### Computed maximum gap near the Fermi level and defect formation energy for point defects in crystals that contain chlorine

Here we look at 17 point defects in crystals that contain chlorine. For each one, the maximum gap near the Fermi level and defect formation energy were computed with PBEsol, using Quantum ESPRESSO 7.5, and the results are collected in the table.

\begin{tabular}{lrrrr}
\hline
crystal & crystal structure & defect & max. gap near the Fermi level (eV) & defect formation energy (eV) \\
\hline
Rb2PtCl6 & Fm-3m & Pt vacancy, cell of 35 atoms & 0.665 & 5.50 \\
BaHCl & P4/nmm & H interstitial, cell of 25 atoms & 2.486 & 1.61 \\
Ba2CuClO2 & R-3m & O interstitial, cell of 25 atoms & 1.685 & -0.80 \\
CrH12IN4Cl2 & C2/m & N-on-Cl antisite, cell of 40 atoms & 1.748 & 2.57 \\
AgCl & rock salt & Ag vacancy, cell of 31 atoms & 0.918 & 0.11 \\
Sr3AsCl3 & Pm-3m & Cl interstitial, cell of 29 atoms & 1.777 & -1.13 \\
Na6ICl5 & Cmmm & Li interstitial, cell of 25 atoms & 4.301 & 1.69 \\
MnH4Cl2O2 & C2/m & Cu interstitial, cell of 37 atoms & 1.441 & 2.88 \\
Cs2InAgCl6 & Fm-3m & Cs vacancy, cell of 29 atoms & 0.812 & 4.83 \\
Cs2LiSbCl6 & P4/mmm & H interstitial, cell of 31 atoms & 1.301 & 0.71 \\
BaCl2 & Pnma & Cl vacancy (3-fold site), cell of 23 atoms & 4.005 & 4.41 \\
CsCl & CsCl type & O interstitial, cell of 33 atoms & 3.423 & 1.00 \\
Cs2ClF & R-3m & Cs vacancy, −1.2\% biaxial strain in the (0001) plane, cell of 27 atoms & 5.180 & 4.99 \\
RbNiCl3 & P6\_3/mmc & Rb vacancy, cell of 29 atoms & 0.620 & 3.89 \\
LiCl & Immm & Li interstitial, +1.6\% biaxial strain in the (110) plane, cell of 33 atoms & 5.147 & 6.47 \\
CdBiClO2 & – & Cd vacancy, sheet, cell of 19 atoms & 2.285 & 4.12 \\
LaYCl6 & P-6 & Li interstitial, cell of 25 atoms & 4.158 & -0.01 \\
\hline
\end{tabular}

For defect formation energy and maximum gap near the Fermi level, this table shows no clear relation. The defects here are neutral, and their energies are for atoms exchanged with the pure elements.